Listed below are 13 crystals that contain aluminium with their density, mean nearest-neighbour distance, minimum direct gap and formation energy. All values were computed with HSE06 using the unnamed plane-wave code.

```
crystal	density (g/cm³)	mean nearest-neighbour distance (Å)	minimum direct gap (eV)	formation energy (eV/atom)
ZnAlNO (Pca2_1)	4.6	1.87	3.6	-1.5735
AlGaAg2O4 (R-3m)	6.8	1.99	3.9	-1.6455
LuAl2BiO6 (P4/mmm)	8.7	2.00	4.6	-2.6122
LiAl2AgS4 (I-4)	3.0	2.32	4.1	-1.1705
Al3CuP2S2 (P-4m2)	2.9	2.32	2.3	-0.8462
AlInCu2SeS3 (P1)	4.4	2.33	1.9	-0.7814
ZnAlPS (R3m)	3.2	2.33	3.1	-0.8606
AlAgS2 (P3m1)	4.5	2.41	2.9	-0.8339
AlAuSe2 (I-42d)	6.5	2.46	1.1	-0.5968
AlGaIn2As4 (R3m)	5.1	2.51	0.8	-0.4255
Al2In3As5 (R3m)	4.9	2.54	1.0	-0.4407
Al2Ru (Fddd)	6.3	2.56	1.7	-0.8816
Al5InSb6 (C222)	4.5	2.68	1.8	-0.2749
```

No crystal in the table exceeds Al5InSb6 in mean nearest-neighbour distance (2.68 Å), and none falls below ZnAlNO (1.87 Å). Crystals with a larger mean nearest-neighbour distance tend to have a smaller minimum direct gap. An exception is Al5InSb6: its mean nearest-neighbour distance is larger than that of AlGaIn2As4 (2.68 Å against 2.51 Å), yet its minimum direct gap is larger (1.8 eV against 0.8 eV). LiAl2AgS4 (mean nearest-neighbour distance 2.32 Å) and AlInCu2SeS3 (mean nearest-neighbour distance 2.33 Å) are nearly equal in mean nearest-neighbour distance but not in minimum direct gap, which is 4.1 eV for LiAl2AgS4 and 1.9 eV for AlInCu2SeS3.